Computed lattice parameter a, formation energy and density, crystals of space group R-3m that contain sulfur

The table lists the lattice parameter a, formation energy and density of 12 crystals of space group R-3m that contain sulfur, calculated with optB88-vdW in CP2K. No calculation is needed for the mean atomic mass, which follows from the formula.

```
crystal  a (Å)  formation energy (eV/atom)  mean atomic mass (u)  density (g/cm³)
NbInS4   4.378                      −0.747                    56              4.5
Pb2SeS   4.359                      −0.686                   131              7.4
NbGaS4   4.338                      −0.654                    48              4.1
CsLaS2   4.336                      −2.137                    84              4.3
RbLaS2   4.309                      −2.147                    72              3.9
LaTlS2   4.282                      −1.729                   102              5.7
CsBiS2   4.253                      −0.945                   102              5.4
RbBiS2   4.216                      −0.994                    90              5.0
KBiS2    4.178                      −1.012                    78              4.7
CsYS2    4.080                      −2.152                    71              4.1
CsLuS2   4.001                      −2.100                    93              5.6
LiAlS2   3.506                      −1.491                    25              2.5
```

Pb2SeS has the highest density in the table, 7.4 g/cm³, and LiAlS2 the lowest, 2.5 g/cm³. Most crystals with a higher mean atomic mass also show a higher density. The tendency does not hold for RbLaS2 and NbInS4. Although RbLaS2 has the higher mean atomic mass, 72 u against 56 u, its density of 3.9 g/cm³ is lower than the 4.5 g/cm³ of NbInS4. The lower density of RbLaS2 compared with NbInS4, despite heavier atoms, follows from a larger volume per atom: 30.63 Å³ against 20.73 Å³. Density is the ratio of mean atomic mass to volume per atom.